# Films that contain gallium and their ionisation energy, minimum direct gap, mean nearest-neighbour distance and surface energy

The table below gives the ionisation energy, minimum direct gap, mean nearest-neighbour distance and surface energy of 14 films that contain gallium. All values come from LDA calculations carried out in CP2K 2026.2.

```json
[
  {"crystal": "Ga2O3(0001)", "crystal structure": "R-3c", "film": "6.7 Å", "ionisation energy (eV)": 7.522, "minimum direct gap (eV)": 3.1, "mean nearest-neighbour distance (Å)": 1.859, "surface energy (J/m²)": 1.27},
  {"crystal": "GaN(110)", "crystal structure": "zinc blende", "film": "9.7 Å", "ionisation energy (eV)": 6.082, "minimum direct gap (eV)": 1.7, "mean nearest-neighbour distance (Å)": 1.896, "surface energy (J/m²)": 2.15},
  {"crystal": "GaAlN2(11-20)", "crystal structure": "P3m1", "film": "9.5 Å", "ionisation energy (eV)": 6.061, "minimum direct gap (eV)": 2.4, "mean nearest-neighbour distance (Å)": 1.848, "surface energy (J/m²)": 2.29},
  {"crystal": "GaAgSe2(110)", "crystal structure": "I-42d", "film": "8.4 Å", "ionisation energy (eV)": 5.729, "minimum direct gap (eV)": 1.4, "mean nearest-neighbour distance (Å)": 2.411, "surface energy (J/m²)": 0.44},
  {"crystal": "AlGaInN3(100)", "crystal structure": "P2_1", "film": "9.8 Å", "ionisation energy (eV)": 5.680, "minimum direct gap (eV)": 1.4, "mean nearest-neighbour distance (Å)": 1.892, "surface energy (J/m²)": 2.10},
  {"crystal": "GaP(110)", "crystal structure": "zinc blende", "film": "11.5 Å", "ionisation energy (eV)": 5.412, "minimum direct gap (eV)": 1.6, "mean nearest-neighbour distance (Å)": 2.321, "surface energy (J/m²)": 1.01},
  {"crystal": "Ga3As2P(010)", "crystal structure": "Imm2", "film": "5.9 Å", "ionisation energy (eV)": 5.204, "minimum direct gap (eV)": 0.8, "mean nearest-neighbour distance (Å)": 2.377, "surface energy (J/m²)": 0.87},
  {"crystal": "GaIn2P3(010)", "crystal structure": "Imm2", "film": "18.2 Å", "ionisation energy (eV)": 5.204, "minimum direct gap (eV)": 0.9, "mean nearest-neighbour distance (Å)": 2.407, "surface energy (J/m²)": 0.84},
  {"crystal": "AlGaSbP(11-20)", "crystal structure": "R3m", "film": "8.2 Å", "ionisation energy (eV)": 5.152, "minimum direct gap (eV)": 1.2, "mean nearest-neighbour distance (Å)": 2.406, "surface energy (J/m²)": 0.66},
  {"crystal": "GaInP2(11-20)", "crystal structure": "R3m", "film": "4.0 Å", "ionisation energy (eV)": 5.056, "minimum direct gap (eV)": 0.8, "mean nearest-neighbour distance (Å)": 2.282, "surface energy (J/m²)": 0.77},
  {"crystal": "GaInSb2(11-20)", "crystal structure": "P3m1", "film": "6.7 Å", "ionisation energy (eV)": 5.043, "minimum direct gap (eV)": 0.9, "mean nearest-neighbour distance (Å)": 2.662, "surface energy (J/m²)": 0.50},
  {"crystal": "GaInSbP(11-20)", "crystal structure": "P3m1", "film": "8.4 Å", "ionisation energy (eV)": 4.985, "minimum direct gap (eV)": 1.0, "mean nearest-neighbour distance (Å)": 2.470, "surface energy (J/m²)": 0.33},
  {"crystal": "Ga2BSb2As(100)", "crystal structure": "Imm2", "film": "4.0 Å", "ionisation energy (eV)": 4.935, "minimum direct gap (eV)": 1.0, "mean nearest-neighbour distance (Å)": 2.206, "surface energy (J/m²)": 0.53},
  {"crystal": "GaSb(110)", "crystal structure": "zinc blende", "film": "13.0 Å", "ionisation energy (eV)": 4.602, "minimum direct gap (eV)": 0.7, "mean nearest-neighbour distance (Å)": 2.612, "surface energy (J/m²)": 0.65}
]
```

Crystals with a larger minimum direct gap mostly have a higher ionisation energy as well. One exception concerns GaInSbP(11-20) and Ga3As2P(010): GaInSbP(11-20) has the larger minimum direct gap, 1.0 eV compared with 0.8 eV, but its ionisation energy, 4.985 eV, is lower than the 5.204 eV of Ga3As2P(010). Ga2BSb2As(100) and GaInP2(11-20) form a further exception. Ga2BSb2As(100) has the larger minimum direct gap (1.0 eV against 0.8 eV), but its ionisation energy of 4.935 eV is lower than the 5.056 eV of GaInP2(11-20). If we separate the 3 crystals that contain nitrogen from the rest, their mean minimum direct gap is 1.8 eV, against 1.2 eV for the remainder.